### Calculated minimum direct gap and effective hole mass of crystals of four elements

For this report I calculated the minimum direct gap and effective hole mass of 7 crystals of four elements, using PBE in PySCF, and the results are gathered in the table below. Before these calculations, the structures were relaxed using a different method, rev-vdW-DF2.

| crystal | structure | minimum direct gap (eV) | hole mass (mₑ) |
|---|---|---|---|
| SnPbTeSe | Pmn2_1 | 0.6 | 0.21 |
| AlB3PN3 | P-6m2 | 0.6 | 0.55 |
| WMoTe2Se2 | P-6m2 | 0.4 | 0.62 |
| Ge4TeSeS2 | Pmm2 | 0.5 | 0.12 |
| Ge2SbAsS5 | P3m1 | 0.5 | 0.98 |
| Ge4TeSe2S | Pm | 0.7 | 0.49 |
| NbReW2Se8 | Pmm2 | 1.0 | 0.97 |

Of the crystals in the table, Ge2SbAsS5 has the largest effective hole mass (0.98 mₑ) and Ge4TeSeS2 has the smallest effective hole mass (0.12 mₑ). Knowing the minimum direct gap of a crystal in this table does not say much about its effective hole mass. For the 4 crystals that contain tellurium, the average effective hole mass comes to 0.36 mₑ, against 0.83 mₑ for the remaining crystals.